Listed: defect formation energy, outward shift of the neighbours and maximum shift of a host atom of 10 point defects in crystals that contain lithium, computed with PET-MAD-S 1.6 in UPET.

```
crystal     crystal structure                                                                defect  defect formation energy (eV)  mean outward shift of neighbours (Å)  max. shift of a host atom (Å)
LiAgSe                   P2_1                     Ag-on-Li antisite (4-fold site), cell of 24 atoms                          1.90                                  0.11                            0.4
LiNbSO                   Pmm2                                          Li vacancy, cell of 31 atoms                          1.48                                  0.13                            0.1
Li3PSe2S2                Fmm2                                    S-on-Se antisite, cell of 32 atoms                         −0.40                                 −0.10                            0.1
Li2ZrRh4Bi               R-3m                    Li-on-Rh antisite (14-fold site), cell of 32 atoms                          0.13                                  0.01                            0.1
Li3Cd                   Fm-3m                                   Li-on-Cd antisite, cell of 32 atoms                         −0.04                                  0.07                            0.1
CaLiMg2                P4/mmm                                   Li-on-Mg antisite, cell of 32 atoms                          0.14                                  0.01                            0.1
LiBe2             cubic Laves                                          Be vacancy, cell of 47 atoms                          1.32                                  0.02                            0.0
LiRh                  WC type                                          Rh vacancy, cell of 35 atoms                          1.35                                 −0.01                            0.0
LiGeB4                   Pmmm                                   Li-on-Ge antisite, cell of 24 atoms                         −2.09                                 −0.03                            0.0
LiC6                   P6/mmm  Li vacancy, −3% biaxial strain in the (0001) plane, cell of 41 atoms                         −0.47                                 −0.03                            0.0
```

A tendency is seen: as the outward shift of the neighbours rises, the defect formation energy mostly rises with it. Compare the Li-on-Cd antisite in Li3Cd (outward shift of the neighbours 0.07 Å, defect formation energy −0.04 eV) with the Rh vacancy in LiRh (outward shift of the neighbours −0.01 Å, defect formation energy 1.35 eV). The Li-on-Cd antisite in Li3Cd has the larger outward shift of the neighbours, yet the lower defect formation energy. Only neutral defects are treated, and their energies refer to atoms exchanged with the pure elements.